**Comparing density of states near the Fermi level, formation energy and mean nearest-neighbour distance across crystals that contain barium**

Below are 18 crystals that contain barium. Their density of states near the Fermi level, formation energy and mean nearest-neighbour distance come from calculations with r2SCAN in VASP.

\begin{tabular}{lrrrr}
\hline
crystal & structure & DOS within 0.2 eV of the Fermi level (states/eV per atom) & formation energy (eV/atom) & mean nearest-neighbour distance (Å) \\
\hline
BaHg2AsP & P4mm & 0.10 & -0.3589 & 2.803 \\
Ba2CuWO6 & I4/mmm & 0.24 & -2.4973 & 2.108 \\
BaAlSn & P-6m2 & 0.45 & -0.5650 & 3.034 \\
BaZrNi2Sb2 & R3m & 0.30 & -0.7528 & 2.642 \\
BaNiS3 & P6\_3/mmc & 0.15 & -1.1173 & 2.485 \\
Ba2AuSbS4 & Pmmm & 0.21 & -1.0959 & 2.754 \\
Ba2Bi & I4/mmm & 0.45 & -0.9956 & 3.626 \\
Ba3Ca & Fm-3m & 1.62 & 0.0249 & 4.244 \\
BaSrNbPbO6 & Pmmm & 0.05 & -2.6140 & 2.204 \\
Ba2TiTaO6 & P4/mmm & 0.23 & -3.3577 & 2.173 \\
Ba2TaSbO6 & P4/mmm & 0.11 & -2.7093 & 2.230 \\
BaPd2As2 & I4/mmm & 0.44 & -0.8380 & 2.753 \\
Ba2CuTe3 & P-6 & 0.96 & -0.9904 & 2.802 \\
Ba2N & R-3m & 0.51 & -0.6260 & 2.753 \\
Ba2SnPbO6 & P4/mmm & 0.19 & -2.2075 & 2.255 \\
BaRuO3 & cubic perovskite & 0.26 & -2.0602 & 2.180 \\
BaSrCo2O6 & P4/mmm & 0.61 & -1.9312 & 2.085 \\
BaAlGa & P-6m2 & 0.59 & -0.4400 & 2.940 \\
\hline
\end{tabular}

Ba3Ca has the highest formation energy in the table, at 0.0249 eV/atom. Ba2TiTaO6 has the lowest formation energy, at -3.3577 eV/atom. The formation energy and the mean nearest-neighbour distance tend to rise together. A crystal with a higher formation energy usually has a larger mean nearest-neighbour distance too. An exception is BaSrCo2O6. Its formation energy is higher than that of Ba2TaSbO6, at -1.9312 eV/atom against -2.7093 eV/atom. Its mean nearest-neighbour distance is smaller, though, at 2.085 Å against 2.230 Å. Taking only the 7 crystals that contain oxygen, the mean formation energy is -2.4825 eV/atom. Taking all the others, it is -0.7050 eV/atom.